## Crystals that contain silicon: calculated mean nearest-neighbour distance and density

We collect here the mean nearest-neighbour distance and density of 10 crystals that contain silicon. Each value was computed with PBEsol using VASP.

```
crystal	structure	mean nearest-neighbour distance (Å)	density (g/cm³)
BeSiCO	Pmm2	1.78	3.03
ZrSi2N4	R3m	1.86	4.65
ScAl2SiNO	R-3m	2.08	3.25
Co4NiSi10	I4/m	2.30	5.08
RuSi	P6_3/mmc	2.33	6.46
NiIrSi4	R-3m	2.37	7.10
Si3Sn	Imm2	2.41	3.64
Pd3IrSi3Ge	Pm	2.42	9.40
Ru6SiGe	R-3m	2.47	10.87
Ta2Pt6Si	P-6	2.62	18.73
```

At 18.73 g/cm³, the density of Ta2Pt6Si is the highest in the set. At 3.03 g/cm³, that of BeSiCO is the lowest. The data show a tendency for the density and the mean nearest-neighbour distance to move together. A crystal with a higher density mostly has a larger mean nearest-neighbour distance. The trend does not hold for Co4NiSi10 relative to Si3Sn. The density is higher for Co4NiSi10 (5.08 g/cm³) than for Si3Sn (3.64 g/cm³). The mean nearest-neighbour distance of Co4NiSi10 (2.30 Å) is nonetheless smaller than that of Si3Sn (2.41 Å).